# Crystals of space group P4/mmm that contain oxygen and their degrees of spin polarisation near the Fermi level

For 10 crystals of space group P4/mmm that contain oxygen I have computed the degrees of spin polarisation near the Fermi level with r2SCAN, using the unnamed plane-wave code. The results are collected in the table below. The crystal structures used here had previously been relaxed with PBEsol. The column of mean atomic masses stands apart from the others: its values follow from the composition alone. Calculations of this kind do not show whether all of these crystals can be made, and some of them exist only on paper.

| crystal | mean atomic mass (u) | degree of spin polarisation (%) |
|---|---|---|
| VPb2AsO6 | 63.6 | 73.2 |
| Mn4Co4CO | 48.3 | 48.4 |
| Ca2HfVO6 | 40.6 | 100.0 |
| Ru2SnPbO6 | 62.4 | 31.1 |
| Ca2TiVO6 | 27.5 | 99.8 |
| VPb2SbO6 | 68.3 | 84.0 |
| VPb2BiO6 | 77.0 | 19.6 |
| Ca2TiCrO6 | 27.6 | 100.0 |
| NbRu2PbO6 | 59.8 | 90.9 |
| ZrRu2PbO6 | 59.7 | 80.5 |

A higher mean atomic mass goes, in most cases, with a lower degree of spin polarisation near the Fermi level. A counterexample: VPb2SbO6 (mean atomic mass 68.3 u, degree of spin polarisation near the Fermi level 84.0 %) and Mn4Co4CO (mean atomic mass 48.3 u, degree of spin polarisation near the Fermi level 48.4 %). The mean atomic mass of VPb2SbO6 is higher, yet its degree of spin polarisation near the Fermi level is higher. I have separated the 3 crystals that contain calcium from the rest. Their mean degree of spin polarisation near the Fermi level is 99.9 %, against 61.1 % for the others.